# Calculated Poisson's ratio, Young's modulus and bulk modulus of crystals that contain carbon

The values below are calculated with PBE in the unnamed code and cover the Poisson's ratio, Young's modulus and bulk modulus of 8 crystals that contain carbon.

```
crystal           Poisson's ratio  Young's modulus (GPa)  bulk modulus (GPa)
HfMoCN (P3m1)                0.30                  299.8                 247
CO2 (P4_12_12)               0.11                  298.1                 127
ScNbInC (P6_3mc)             0.21                  208.2                 119
Si5C (C2/m)                  0.22                  181.2                 109
GePb4C3 (P-43m)              0.28                   81.0                  61
SnCO4 (P2_1)                 0.26                   89.1                  61
GeSnPbC (Pmm2)               0.34                   50.0                  52
Ag2CS3 (Cmc2_1)              0.35                   24.0                  26
```

Of all crystals listed, HfMoCN shows the highest bulk modulus, at 247 GPa, while Ag2CS3 shows the lowest, at 26 GPa. The Young's modulus and the bulk modulus follow a common tendency, with a higher Young's modulus generally going with a higher bulk modulus. Although the Young's modulus of HfMoCN (299.8 GPa) is close to that of CO2 (298.1 GPa), the two differ clearly in bulk modulus, with 247 GPa and 127 GPa.

The results do not reveal which of these crystals can be produced. Several of them remain purely theoretical.